The table below lists the mean nearest-neighbour distance and minimum direct gap of 11 crystals of space group Cm, all calculated with PBE in VASP.

```
crystal         mean nearest-neighbour distance (Å)  minimum direct gap (eV)
BiSb3Te4S2                                     2.88                      0.4
Mg2CdO3                                        2.03                      1.4
ZrHf2SiO8                                      1.90                      3.7
ScAlGaInSe6                                    2.55                      0.6
CdSnO3                                         2.12                      0.4
Ge3Sn2Te5                                      2.93                      0.5
Si9Sn                                          2.38                      0.6
La2LuScO6                                      2.18                      3.4
CsKH4SO5                                       1.49                      4.3
SnPb4Te2Se3                                    3.11                      0.4
NaLi3Ta2Nb2O12                                 1.91                      3.6
```

- The 6 crystals that contain oxygen have a mean minimum direct gap of 2.8 eV, while the remaining ones average 0.5 eV.
- The minimum direct gap and the mean nearest-neighbour distance tend to move in opposite directions: where the minimum direct gap is larger, the mean nearest-neighbour distance is mostly smaller.
- ScAlGaInSe6 and CdSnO3 go against this: ScAlGaInSe6 has the larger minimum direct gap of the two (0.6 eV against 0.4 eV), yet its mean nearest-neighbour distance is larger (2.55 Å against 2.12 Å).